We start with a table of 15 elemental crystals. Its columns show the Young's modulus, elastic constant C12, mean nearest-neighbour distance and Poisson's ratio, each calculated with GPAW 26.7.0 at the r2SCAN level.

| crystal | structure | Young's modulus (GPa) | C12 (GPa) | mean nearest-neighbour distance (Å) | Poisson's ratio |
|---|---|---|---|---|---|
| Si | diamond | 165.6 | 61.17 | 2.36 | 0.2139 |
| W | bcc | 408.2 | 196.79 | 2.75 | 0.2821 |
| As | Pm-3m | 122.0 | 39.04 | 2.71 | 0.2752 |
| Tl | hcp | 13.7 | 30.38 | 3.41 | 0.4283 |
| Sn | diamond | 64.2 | 31.53 | 2.84 | 0.2547 |
| Cu | fcc | 150.9 | 143.38 | 2.54 | 0.3448 |
| Mo | bcc | 325.1 | 162.71 | 2.73 | 0.2990 |
| Li | bcc | 11.6 | 12.60 | 3.02 | 0.3533 |
| Li | fcc | 14.3 | 11.93 | 3.10 | 0.3191 |
| K | bcc | 3.6 | 3.41 | 4.58 | 0.3360 |
| Ir | fcc | 576.2 | 237.43 | 2.72 | 0.2349 |
| Ni | fcc | 282.7 | 175.73 | 2.46 | 0.2882 |
| Tl | bcc | 15.4 | 31.00 | 3.38 | 0.4221 |
| Ti | bcc | 35.3 | 83.58 | 2.82 | 0.4425 |
| Ba | bcc | 14.8 | 6.43 | 4.40 | 0.2131 |

In most cases, a crystal whose Young's modulus is higher also has a higher elastic constant C12. Compare As with Ti. Although As has the higher Young's modulus of the two (122.0 GPa and 35.3 GPa), its elastic constant C12 of 39.04 GPa is lower than the 83.58 GPa of Ti. The same thing happens with Ba and Tl (hcp). Although Ba has a higher Young's modulus than Tl (hcp) (14.8 GPa versus 13.7 GPa), its elastic constant C12 is lower (6.43 GPa versus 30.38 GPa). Of the crystals in the table, Ir has the highest Young's modulus, at 576.2 GPa, and K has the lowest, at 3.6 GPa.